Here you find 9 crystals of space group P-3m1 with their mean nearest-neighbour distance and effective hole mass, each calculated with PBE in GPAW 26.7.0.

```
crystal     mean nearest-neighbour distance (Å)  hole mass (mₑ)
SnSiO4                                   1.7443           2.466
Ba3Zr2TiO9                               2.2236           1.219
LaScO3                                   2.2341           3.635
ScIn2N3                                  2.3036           0.421
Mg2PbSe3                                 2.8261           0.294
BaNa2S2                                  2.9113           0.959
Ge2PbTe3                                 3.0563           0.078
RbAgI2                                   3.2776           1.009
Cs2RbSn3I9                               3.3924           0.046
```

The mean nearest-neighbour distance and the effective hole mass mostly move in opposite directions: where the mean nearest-neighbour distance is larger, the effective hole mass is usually smaller. RbAgI2 and Mg2PbSe3 go against the tendency. The mean nearest-neighbour distance of RbAgI2 is larger (3.2776 Å, compared with 2.8261 Å), and still its effective hole mass is larger: 1.009 mₑ compared with 0.294 mₑ. Ba3Zr2TiO9 (2.2236 Å) and LaScO3 (2.2341 Å) hardly differ in mean nearest-neighbour distance. Their effective hole mass values, 1.219 mₑ and 3.635 mₑ, differ clearly.